### Selected crystals that contain nickel: calculated Young's modulus, minimum optical phonon frequency and elastic constant C13

The table lists the Young's modulus, minimum optical phonon frequency and elastic constant C13 of 8 crystals that contain nickel, calculated with PET-OMat-S in UPET.

| crystal | Young's modulus (GPa) | min. optical phonon at Γ (cm⁻¹) | C13 (GPa) |
|---|---|---|---|
| FeNi3Pt (I4mm) | 211 | 93 | 164.43 |
| Fe5Co3Ni2 (P4/mmm) | 168 | 77 | 146.17 |
| Co3Ni3Pt2 (P4mm) | 246 | 100 | 117.34 |
| Co4NiSi10 (R-3m) | 175 | 72 | 117.12 |
| TaNiSi4 (R-3m) | 165 | 117 | 91.72 |
| YGa2Ni2C (I4/mmm) | 97 | 87 | 81.14 |
| Ni4GeS8 (F-43m) | 51 | 101 | 52.59 |
| RbFeNiAs2 (I-4m2) | 59 | 75 | 26.57 |

The minimum optical phonon frequency is highest for TaNiSi4 and lowest for Co4NiSi10, at 117 cm⁻¹ and 72 cm⁻¹ respectively. Sorting by Young's modulus does not bring the values of minimum optical phonon frequency into any recognizable order. Pair with matching Young's modulus but differing minimum optical phonon frequency: Fe5Co3Ni2 (168 GPa, 77 cm⁻¹) and TaNiSi4 (165 GPa, 117 cm⁻¹).